The table below lists the band gap, effective hole mass and effective electron mass of 16 crystals that contain indium, calculated with PBEsol in VASP 6.6.1.

| crystal | structure | band gap (eV) | hole mass (mₑ) | electron mass (mₑ) |
|---|---|---|---|---|
| Y6ScInN8 | R-3m | 0.3 | 0.63 | 0.27 |
| Al3GaIn2Sb2As4 | Cm | 0.5 | 0.09 | 0.04 |
| Ga2In5P7 | R3m | 0.6 | 0.15 | 0.07 |
| Al2GaInSbAs3 | P2_1 | 0.6 | 0.12 | 0.05 |
| AlIn3Hg2Te8 | C2 | 0.6 | 0.14 | 0.07 |
| GaInCdO4 | R3m | 0.6 | 0.90 | 0.15 |
| Al2Ga2InAs3P2 | Pm | 0.7 | 0.18 | 0.08 |
| Sc3In5N8 | Cmm2 | 0.9 | 0.65 | 0.20 |
| Al2GaIn2N5 | I-4m2 | 1.0 | 0.37 | 0.15 |
| AlGa2In2P5 | Imm2 | 1.2 | 0.21 | 0.13 |
| Al2In3P5 | I-4m2 | 1.2 | 0.23 | 0.16 |
| AlGaIn2O6 | Pm | 1.3 | 1.52 | 0.20 |
| ScInAg2S4 | I-4 | 1.5 | 2.00 | 0.35 |
| In2CdS4 | I-4 | 1.5 | 0.40 | 0.18 |
| CsInS2 | I4/mcm | 2.1 | 0.69 | 0.29 |
| ScAl6InN8 | Cm | 2.5 | 2.23 | 0.32 |

Crystals with a larger effective electron mass mostly have a larger effective hole mass as well. Compared with GaInCdO4, Y6ScInN8 has the larger effective electron mass (0.27 mₑ against 0.15 mₑ), but its effective hole mass, 0.63 mₑ, is smaller than the 0.90 mₑ of GaInCdO4. Of all entries, ScInAg2S4 has the largest effective electron mass (0.35 mₑ) and Al3GaIn2Sb2As4 the smallest (0.04 mₑ).